The table below lists the calculated elastic constant C11 and density of 6 crystals of space group P4/mmm that contain hydrogen. All values were obtained with PET-MAD-S 1.6 in UPET.

```
crystal    C11 (GPa)  density (g/cm³)
ScH2F         115.81            1.794
LaH2F         110.24            2.582
YH2F          100.29            2.324
Sr2PH          90.77            3.442
BaSrLi2H6      87.53            3.429
Cs2HBr         32.64            4.133
```

Of all the entries, ScH2F shows the highest elastic constant C11 and Cs2HBr the lowest: 115.81 GPa against 32.64 GPa. The table points to an inverse tendency: the elastic constant C11 mostly declines as the density grows. The trend fails for LaH2F against YH2F: LaH2F leads in density (2.582 g/cm³ against 2.324 g/cm³), but its elastic constant C11 is higher (110.24 GPa against 100.29 GPa). Replacing one element by its heavier neighbours in the same group does not move the elastic constant C11 in a single direction: ScH2F 115.81 GPa, YH2F 100.29 GPa, LaH2F 110.24 GPa.